# Sheets that contain oxygen: computed effective electron mass and layer spacing

For 6 sheets that contain oxygen, the effective electron mass and layer spacing were calculated with r2SCAN+D3(BJ) using the unnamed plane-wave code. The values are given below.

| crystal | form | electron mass (mₑ) | layer spacing (Å) |
|---|---|---|---|
| CdMoTeO6 | 2 layers | 1.1 | 9.05 |
| ZnSn3O4 | 3 layers | 1.0 | 4.64 |
| Cu2SO4 | 2 layers | 0.8 | 3.57 |
| CaCl2O4 | 2 layers | 0.7 | 6.13 |
| MgSn5O6 | 2 layers | 0.5 | 4.85 |
| Sn2O3 | 2 layers | 0.5 | 6.66 |

In this set of crystals, effective electron mass and layer spacing do not appear to be related in any clear way.